## Summary of distance to the site's neighbours, maximum gap near the Fermi level and substitution energy for point defects in crystals that contain silicon

For 12 point defects in crystals that contain silicon we calculated the distance to the site's neighbours, maximum gap near the Fermi level and substitution energy with PBEsol in GPAW 26.7.0. The values are set out in the following table.

```json
[
  {"crystal": "Si3Ge3N8", "crystal structure": "Cc", "defect": "C-doped, cell of 28 atoms", "mean distance to neighbours (Å)": 1.86, "max. gap near the Fermi level (eV)": 2.128, "substitution energy (eV)": 3.25},
  {"crystal": "SiC", "crystal structure": "P6_3mc", "defect": "Al-doped, cell of 48 atoms", "mean distance to neighbours (Å)": 1.98, "max. gap near the Fermi level (eV)": 1.720, "substitution energy (eV)": 1.79},
  {"crystal": "SiGe5N8", "crystal structure": "Pm", "defect": "S-doped, cell of 28 atoms", "mean distance to neighbours (Å)": 2.23, "max. gap near the Fermi level (eV)": 1.626, "substitution energy (eV)": 3.11},
  {"crystal": "Si2GeN4", "crystal structure": "P2_1/m", "defect": "Ce-doped, cell of 28 atoms", "mean distance to neighbours (Å)": 2.11, "max. gap near the Fermi level (eV)": 1.539, "substitution energy (eV)": 2.94},
  {"crystal": "Si3H", "crystal structure": "–", "defect": "Sb-doped, sheet, cell of 32 atoms", "mean distance to neighbours (Å)": 2.56, "max. gap near the Fermi level (eV)": 0.418, "substitution energy (eV)": 1.08},
  {"crystal": "TiSiC2", "crystal structure": "P3m1", "defect": "N-doped, cell of 48 atoms", "mean distance to neighbours (Å)": 1.95, "max. gap near the Fermi level (eV)": 0.412, "substitution energy (eV)": -1.46},
  {"crystal": "Sr2Ca2SiGe", "crystal structure": "Pmn2_1", "defect": "La-doped, cell of 24 atoms", "mean distance to neighbours (Å)": 3.03, "max. gap near the Fermi level (eV)": 0.340, "substitution energy (eV)": 0.33},
  {"crystal": "Si5Ge", "crystal structure": "Pmma", "defect": "B-doped, cell of 48 atoms", "mean distance to neighbours (Å)": 2.09, "max. gap near the Fermi level (eV)": 0.312, "substitution energy (eV)": 0.80},
  {"crystal": "SiGe", "crystal structure": "Imm2", "defect": "As-doped, +1.2% biaxial strain in the (110) plane, cell of 32 atoms", "mean distance to neighbours (Å)": 2.45, "max. gap near the Fermi level (eV)": 0.282, "substitution energy (eV)": 0.57},
  {"crystal": "Si5Ge2", "crystal structure": "R3m", "defect": "B-doped, cell of 42 atoms", "mean distance to neighbours (Å)": 2.08, "max. gap near the Fermi level (eV)": 0.281, "substitution energy (eV)": 0.67},
  {"crystal": "Si3Ge2", "crystal structure": "C2/m", "defect": "Al-doped, cell of 30 atoms", "mean distance to neighbours (Å)": 2.44, "max. gap near the Fermi level (eV)": 0.254, "substitution energy (eV)": 0.46},
  {"crystal": "Si7Ge", "crystal structure": "P2_1/m", "defect": "Ga-doped, cell of 32 atoms", "mean distance to neighbours (Å)": 2.40, "max. gap near the Fermi level (eV)": 0.205, "substitution energy (eV)": 0.66}
]
```

For substitution energy, the extremes are C-doped Si3Ge3N8 at 3.25 eV and N-doped TiSiC2 at −1.46 eV, the former being the highest and the latter the lowest in the table. Crystals whose substitution energy is higher mostly show a larger maximum gap near the Fermi level as well. This does not hold for every pair. B-doped Si5Ge2 has the higher substitution energy (0.67 eV against −1.46 eV for N-doped TiSiC2), yet its maximum gap near the Fermi level is smaller: 0.281 eV against 0.412 eV. Ga-doped Si7Ge and La-doped Sr2Ca2SiGe are a further exception: Ga-doped Si7Ge has the higher substitution energy (0.66 eV against 0.33 eV), yet its maximum gap near the Fermi level, at 0.205 eV, is smaller than that of La-doped Sr2Ca2SiGe at 0.340 eV.

The defects are neutral, and their energies are for atoms exchanged with the pure elements.